Volume per atom and density of states near the Fermi level calculated for crystals of three elements

Unnamed-code calculations at the r2SCAN+rVV10 level were carried out for 11 crystals of three elements, and the resulting volume per atom and density of states near the Fermi level are tabulated below. The column of mean atomic masses is taken from the formulas and does not stem from the calculations.

```
crystal   structure  volume per atom (Å³)  mean atomic mass (u)  DOS within 0.2 eV of the Fermi level (states/eV per atom)
NiCu2Pb     Heusler                14.223                 98.25                                                        0.4
Rb2SbCl6      Fm-3m                28.234                 56.16                                                        0.4
LuMnRh2     Heusler                16.037                108.93                                                        0.5
TaSi2C3        P3m1                10.945                 45.53                                                        0.3
Ti2TaSe6       C2/m                22.123                 83.39                                                        0.4
Sn2CS2       I4/mmm                18.056                 62.71                                                        0.3
Al2PtIr     Heusler                13.855                110.32                                                        0.6
ZrTiSi        P-62m                17.485                 55.73                                                        0.6
TiAl2Ir      I4/mmm                14.435                 73.51                                                        0.6
TiCoMo         Ima2                13.869                 67.58                                                        1.0
AlNi2Cu      P4/mmm                11.105                 51.98                                                        0.3
```

Of all entries, the volume per atom is largest for Rb2SbCl6 (28.234 Å³) and smallest for TaSi2C3 (10.945 Å³). For these crystals, the volume per atom cannot be judged from the mean atomic mass, as no clear trend is seen.